Exercise: longitudinal speed of sound, shear modulus and maximum zone-centre phonon frequency without LO shift for a set of crystals of two elements

In the table, 18 crystals of two elements appear with their longitudinal speed of sound, shear modulus and maximum zone-centre phonon frequency without LO shift. Each value was calculated with PET-OMat-S in UPET.

\begin{tabular}{lrrrr}
\hline
crystal & structure & longitudinal speed of sound (km/s) & shear modulus (GPa) & max. phonon at Γ, no LO shift (cm⁻¹) \\
\hline
InS & rock salt & 3.804 & 17.93 & 112.9 \\
TaCo3 & Cu3Au type & 5.581 & 119.78 & 244.6 \\
CoRh & Pm & 5.299 & 107.34 & 255.6 \\
TaW6 & R-3 & 4.872 & 121.12 & 195.3 \\
LaRh5 & P6/mmm & 4.834 & 59.47 & 239.5 \\
CdO & rock salt & 4.799 & 42.56 & 231.5 \\
CrNi5 & Cmmm & 6.033 & 97.09 & 285.5 \\
NiO & rock salt & 6.720 & 89.92 & 327.6 \\
MoO3 & ReO3 type & 8.939 & 113.44 & 522.5 \\
Si7C & Amm2 & 8.584 & 64.02 & 629.4 \\
YAu & CsCl type & 3.394 & 26.44 & 94.9 \\
MoPb2 & P6\_222 & 3.311 & 33.82 & 145.8 \\
FeRu & CsCl type & 5.507 & 91.36 & 200.6 \\
BaSi2 & P-3m1 & 4.612 & 29.67 & 388.4 \\
MnAu5 & Cmmm & 3.088 & 21.38 & 158.2 \\
AlAs & zinc blende & 5.784 & 39.96 & 347.4 \\
CoRu & P4/nmm & 5.911 & 129.15 & 238.2 \\
Al3Co2 & R-3m & 6.339 & 57.33 & 362.1 \\
\hline
\end{tabular}

In this set, the longitudinal speed of sound ranged from 3.088 km/s for MnAu5 to 8.939 km/s for MoO3. On the whole, the longitudinal speed of sound was higher where the maximum zone-centre phonon frequency without LO shift was higher. Comparing BaSi2 with CoRu gave a counterexample. The maximum zone-centre phonon frequency without LO shift of BaSi2, 388.4 cm⁻¹, was higher than that of CoRu, 238.2 cm⁻¹, whereas its longitudinal speed of sound, 4.612 km/s, was lower than the 5.911 km/s found for CoRu. For the 3 entries that contain oxygen, the mean longitudinal speed of sound came to 6.819 km/s, whereas the other entries gave 5.130 km/s.